### Values of bulk modulus, volume per atom and shear modulus for crystals of three elements

This table covers 14 crystals of three elements. For each it gives bulk modulus, volume per atom and shear modulus, as calculated with SevenNet-l3i5+D3(BJ) using SevenNet.

| crystal | bulk modulus (GPa) | volume per atom (Å³) | shear modulus (GPa) |
|---|---|---|---|
| Sc2AlN3 (Immm) | 205.54 | 10.35 | 139.9 |
| GeSn3O8 (P2/m) | 189.10 | 11.68 | 91.0 |
| Y2AlN3 (Immm) | 169.19 | 12.59 | 90.9 |
| SrMgO2 (P4/mmm) | 110.28 | 13.88 | 67.0 |
| MgGeO3 (C2/m) | 136.36 | 10.26 | 33.1 |
| HfSeS (P3m1) | 43.79 | 23.01 | 25.2 |
| Sr4Se3S (Pm-3m) | 47.89 | 29.30 | 24.0 |
| HfSiO4 (P2) | 35.38 | 15.26 | 13.7 |
| AlIn3Sb4 (Cm) | 43.96 | 33.45 | 12.8 |
| HgCdSe2 (P6_3mc) | 48.33 | 29.23 | 11.1 |
| ScInTe3 (Cm) | 34.37 | 29.42 | 9.1 |
| HfTiCl8 (P2) | 13.68 | 25.88 | 7.9 |
| K3NaSe2 (P-4m2) | 19.68 | 33.88 | 6.5 |
| YTaBr8 (P2) | 12.23 | 32.47 | 5.4 |

At 205.54 GPa, the bulk modulus of Sc2AlN3 is the highest here. The bulk modulus of YTaBr8, 12.23 GPa, is the lowest. In general, the higher the shear modulus, the higher the bulk modulus. Compare HfSeS and HgCdSe2. The shear modulus is higher for HfSeS (25.2 GPa) than for HgCdSe2 (11.1 GPa). The bulk modulus is lower for HfSeS (43.79 GPa) than for HgCdSe2 (48.33 GPa). Crystals that contain aluminium, 3 of them, have a mean bulk modulus of 139.56 GPa. The remaining ones have a mean of 62.83 GPa.